# Calculated maximum shift of a host atom and outward shift of the neighbours for point defects in crystals that contain zinc

Using SevenNet with SevenNet-0, the maximum shift of a host atom and outward shift of the neighbours were calculated for 10 point defects in crystals that contain zinc, and the results are collected in the table below.

\begin{tabular}{lrrrr}
\hline
crystal & crystal structure & defect & max. shift of a host atom (Å) & mean outward shift of neighbours (Å) \\
\hline
Ba3Nb2ZnO9 & P-3m1 & Nb vacancy, cell of 29 atoms & 0.4 & 0.256 \\
MgZnSnO4 & Imma & O vacancy (next to 1 Mg, 2 Sn and 1 Zn), cell of 27 atoms & 0.4 & 0.065 \\
Y2ZnRh & P4/mmm & Rh vacancy, cell of 31 atoms & 0.1 & 0.031 \\
MgZnO2 & P-6m2 & Zn-on-Mg antisite, cell of 32 atoms & 0.0 & 0.024 \\
LiZnP & half-Heusler & Li vacancy, cell of 23 atoms & 0.1 & 0.020 \\
ZnTe & wurtzite & Te vacancy, +1\% biaxial strain in the (0001) plane, cell of 35 atoms & 1.6 & 0.018 \\
Zn2Hg2SeS3 & P3m1 & Zn vacancy (site 2 of 2), cell of 31 atoms & 0.2 & -0.011 \\
ZnAu & CsCl type & Zn vacancy, cell of 31 atoms & 0.1 & -0.102 \\
Zn3Al2SnO8 & Cm & O vacancy (site 8 of 8), cell of 27 atoms & 0.3 & -0.114 \\
Zn4CdTe5 & R3m & Zn vacancy (site 3 of 4), cell of 29 atoms & 0.3 & -0.165 \\
\hline
\end{tabular}

Among these crystals, the maximum shift of a host atom is largest for the Te vacancy in ZnTe (1.6 Å) and smallest for the Zn-on-Mg antisite in MgZnO2 (0.0 Å). In this table, there is no clear relation between the maximum shift of a host atom and the outward shift of the neighbours.